**Calculated values: gap between filled and empty levels, defect formation energy and maximum shift of a host atom of point defects in crystals that contain cadmium**

The table below lists the gap between filled and empty levels, defect formation energy and maximum shift of a host atom of 6 point defects in crystals that contain cadmium, calculated with PBEsol in GPAW 26.7.0.

| crystal | crystal structure | defect | gap between filled and empty levels (eV) | defect formation energy (eV) | max. shift of a host atom (Å) |
|---|---|---|---|---|---|
| Zn3CdS4 | P3m1 | S interstitial, cell of 33 atoms | 1.20 | 1.83 | 1.111 |
| Zn3Cd3Te5Se | P3m1 | Te-on-Zn antisite (next to 1 Se and 3 Te), cell of 36 atoms | 0.30 | 2.31 | 0.498 |
| Cd2TeS | R3m | Te-on-S antisite, cell of 28 atoms | 0.15 | 0.37 | 0.242 |
| MgZnCd2O4 | P3m1 | Cd-on-Mg antisite, cell of 32 atoms | 0.02 | 3.20 | 0.175 |
| ZnCdTe2 | P-4m2 | Zn vacancy, cell of 31 atoms | 0.00 | 2.29 | 0.198 |
| Zn2BeCdS4 | P3m1 | Cd vacancy, cell of 31 atoms | 0.00 | 2.91 | 0.292 |

Across the table, the maximum shift of a host atom is usually larger where the gap between filled and empty levels is larger. The tendency does not hold for the Cd-on-Mg antisite in MgZnCd2O4 and the Cd vacancy in Zn2BeCdS4: the Cd-on-Mg antisite in MgZnCd2O4 has the larger gap between filled and empty levels of the two, 0.02 eV against 0.00 eV, but its maximum shift of a host atom, 0.175 Å, is smaller than that of the Cd vacancy in Zn2BeCdS4, 0.292 Å.